Calculated basal-plane Drude plasma energy, volume per atom and elastic constant C44 for crystals of space group P6/mmm that contain gallium

For 7 crystals of space group P6/mmm that contain gallium, basal-plane Drude plasma energy, volume per atom and elastic constant C44 were calculated with PBEsol, using VASP. The table gives the results.

```
crystal,basal-plane Drude plasma energy (eV),volume per atom (Å³),C44 (GPa)
SrGa2Pt3,3.2,18.1,61
VGa2,3.4,14.1,90
SrGa2Ir3,3.9,17.5,82
LaGa2,4.2,23.1,60
SrGa2Au3,4.4,20.2,34
NbGa2,4.5,15.7,91
YGa2,5.2,20.2,63
```

Of all entries, LaGa2 shows the largest volume per atom (23.1 Å³) and VGa2 the smallest (14.1 Å³). As a rule, where the volume per atom is larger, the elastic constant C44 is lower. Against the trend, LaGa2 has a larger volume per atom than SrGa2Au3, 23.1 Å³ against 20.2 Å³, and an elastic constant C44 that is higher, 60 GPa against 34 GPa.